Crystals of space group R3 that contain oxygen, with density and mean nearest-neighbour distance

This table holds calculated density and mean nearest-neighbour distance for 11 crystals of space group R3 that contain oxygen. The method is SevenNet-l3i5, and the program is SevenNet. Mean atomic mass comes straight from the formula, not from the calculations.

| crystal | density (g/cm³) | mean nearest-neighbour distance (Å) | mean atomic mass (u) |
|---|---|---|---|
| Nb2Ag2Se3O3 | 6.0 | 2.26 | 68.65 |
| Na2Nb2S3O3 | 3.7 | 2.21 | 37.60 |
| Sr3CaSc2Ru2O12 | 5.1 | 2.09 | 39.35 |
| LuGa2InO6 | 7.2 | 2.03 | 52.52 |
| ScFe2RuO6 | 5.2 | 2.02 | 35.37 |
| Mg5ZnO6 | 3.2 | 1.99 | 23.57 |
| Zn3TeO6 | 6.2 | 1.99 | 41.97 |
| ZrTiZn2O6 | 5.3 | 1.98 | 36.58 |
| ScAl2BiO6 | 6.3 | 1.97 | 40.39 |
| Ti3GaO6 | 4.9 | 1.97 | 30.93 |
| LuAl2InO6 | 7.0 | 1.95 | 43.97 |

The mean nearest-neighbour distance ranges from 1.95 Å for LuAl2InO6 up to 2.26 Å for Nb2Ag2Se3O3. No clear link between the mean atomic mass and the mean nearest-neighbour distance shows up in these rows.